Below you will find 10 crystals of three elements with their transverse speed of sound, longitudinal speed of sound, maximum zone-centre phonon frequency without LO shift and mean nearest-neighbour distance, all of them computed with rigid-ion Morse in LAMMPS 22 Jul 2025.

| crystal | structure | transverse speed of sound (km/s) | longitudinal speed of sound (km/s) | max. phonon at Γ, no LO shift (cm⁻¹) | mean nearest-neighbour distance (Å) |
|---|---|---|---|---|---|
| Sr2CaO3 | P-3m1 | 3.2 | 5.74 | 505.99 | 2.4906 |
| Sr6SnO8 | Fm-3m | 2.9 | 5.10 | 613.62 | 2.3224 |
| MgZn4O5 | C2/m | 4.1 | 7.09 | 669.43 | 2.0812 |
| SrTiO3 | cubic perovskite | 4.4 | 7.68 | 689.10 | 2.1238 |
| ZnSnO3 | R32 | 3.3 | 6.14 | 770.88 | 2.0206 |
| Mg2SnO4 | spinel | 3.2 | 6.72 | 828.67 | 1.9764 |
| Sr3TiO5 | I4/mcm | 2.8 | 4.88 | 832.86 | 2.1442 |
| SiGeO4 | Cmmm | 5.4 | 9.82 | 1002.94 | 1.8345 |
| SnSiO4 | Fmmm | 2.5 | 6.62 | 1006.28 | 1.7088 |
| TiSiO4 | F-43m | 4.2 | 8.94 | 1058.20 | 1.6393 |

There is a general tendency for the transverse speed of sound and the longitudinal speed of sound to rise together, though not in every case. Compare Sr2CaO3 and SnSiO4: the transverse speed of sound is higher for Sr2CaO3 (3.2 km/s, against 2.5 km/s), but the longitudinal speed of sound is lower (5.74 km/s, against 6.62 km/s). If you separate the 4 crystals that contain tin from the others, the mean transverse speed of sound comes to 3.0 km/s for them and 4.0 km/s for the rest.